**A table of density and mean nearest-neighbour distance for crystals of space group R3m**

For 11 crystals of space group R3m, the density and mean nearest-neighbour distance were calculated with vdW-DF3-opt2, using Quantum ESPRESSO. The results are gathered in the table below. Unlike the other columns, the mean atomic mass does not come from the calculations but from the formula of each crystal.

```
crystal   density (g/cm³)  mean atomic mass (u)  mean nearest-neighbour distance (Å)
Sc2GeSe4              4.7                    68                               2.6301
CuGeAsTe              5.6                    85                               2.4489
InGaZnO4              6.3                    45                               1.9937
InSe                  5.4                    97                               2.6675
ZnAlSbSe              4.6                    73                               2.5184
CuGeAsSe              5.5                    73                               2.3839
GeSb2Te4              6.2                   118                               2.9844
ZnAlAsSe              4.4                    62                               2.4410
GeBi2Se4              6.9                   115                               2.8329
InTe                  5.6                   121                               2.8335
AlSbO3                5.7                    39                               1.9086
```

If we compare the mean nearest-neighbour distance with the mean atomic mass, we see a general tendency for a larger mean nearest-neighbour distance to come with a higher mean atomic mass. An exception is Sc2GeSe4. Its mean nearest-neighbour distance (2.6301 Å) is larger than that of CuGeAsTe (2.4489 Å), while its mean atomic mass (68 u) is lower than that of CuGeAsTe (85 u).